## Effective hole mass and band gap of crystals of space group P3m1 that contain arsenic

For 13 crystals of space group P3m1 that contain arsenic, we compute the effective hole mass and band gap with r2SCAN, using VASP, and collect the results in the table below. The crystal structures come from an earlier relaxation with PBEsol. We obtain the mean atomic mass from the formula, not from the calculations.

| crystal | mean atomic mass (u) | hole mass (mₑ) | band gap (eV) |
|---|---|---|---|
| Sc2AsN | 44.7 | 4.73 | 1.274 |
| La2AsN | 91.7 | 0.85 | 1.137 |
| Al3AsP2 | 36.3 | 0.34 | 1.671 |
| Al3As2P | 43.6 | 0.30 | 1.724 |
| Al6As5P | 47.3 | 0.30 | 1.738 |
| BaInAs | 109.0 | 0.25 | 0.668 |
| ScGaAsN | 50.9 | 0.23 | 0.790 |
| AlB2Sb2As | 61.2 | 0.23 | 0.813 |
| CaMg2BiAs | 74.5 | 0.23 | 1.115 |
| Al3Sb2As | 66.6 | 0.22 | 0.834 |
| CaInAs | 76.6 | 0.19 | 0.367 |
| Ga6As5P | 68.7 | 0.14 | 1.109 |
| AlGa2Sb2As | 80.8 | 0.12 | 0.635 |

The largest band gap we find is that of Al6As5P, 1.738 eV, and the smallest band gap is that of CaInAs, 0.367 eV. The band gap and the effective hole mass mostly rise together: a larger band gap usually comes with a larger effective hole mass. The trend breaks for Ga6As5P and BaInAs. Although the band gap of Ga6As5P is larger (1.109 eV, compared with 0.668 eV for BaInAs), the effective hole mass of Ga6As5P is smaller (0.14 mₑ, compared with 0.25 mₑ). For the band gap, we find a mean of 1.560 eV among the 4 crystals that contain phosphorus and a mean of 0.848 eV among the others.